## Change in volume per atom and distance to the site's neighbours of indium-doped crystals

The table below lists 15 indium-doped crystals with their change in volume per atom and distance to the site's neighbours, all calculated with MACE-MPA-0 in MACE 0.3.16.

```
crystal	crystal structure	defect	change in volume (%)	mean distance to neighbours (Å)
HfO2	P4_2/nmc	In-doped, cell of 24 atoms	2.64	2.1533
Cu2O	Pn-3m	In-doped, cell of 48 atoms	1.55	2.2232
CuSn2Sb3	Cc	In-doped, cell of 36 atoms	-0.16	2.8729
ZrO2	Pca2_1	In-doped, cell of 24 atoms	1.87	2.2736
Si13Ge3	Cm	In-doped, cell of 32 atoms	2.23	2.5386
MoP	WC type	In-doped, cell of 36 atoms	1.40	2.6132
Si3N4	I-43d	In-doped, cell of 28 atoms	4.55	2.0939
TiSiC2	P3m1	In-doped, cell of 36 atoms	1.12	2.2142
SiGeSn	Cm	In-doped, cell of 24 atoms	0.39	2.6432
MgZn3O4	Pm-3m	In-doped, cell of 32 atoms	2.56	2.1925
NaSn5	P-42_1m	In-doped, cell of 24 atoms	0.09	3.6565
Ti3WSi8	Amm2	In-doped, cell of 36 atoms	1.98	2.6460
NiSi2	fluorite	In-doped, cell of 48 atoms	3.65	2.6966
Th2SbN2	I4/mmm	In-doped, −2% biaxial strain in the (001) plane, cell of 25 atoms	-0.26	3.8322
TiO2	P4_2/mnm	In-doped, cell of 24 atoms	6.71	2.1644
```

The distance to the site's neighbours ranges from 2.0939 Å for In-doped Si3N4 up to 3.8322 Å for In-doped Th2SbN2. There is a tendency for the change in volume per atom to be smaller where the distance to the site's neighbours is larger.

In-doped NiSi2 has a larger distance to the site's neighbours than In-doped TiSiC2 (2.6966 Å vs. 2.2142 Å), yet the change in volume per atom of In-doped NiSi2 is larger: 3.65 % vs. 1.12 %. Of these crystals, 3 contain tin. Their mean distance to the site's neighbours is 3.0575 Å, while the others have a mean of 2.4701 Å.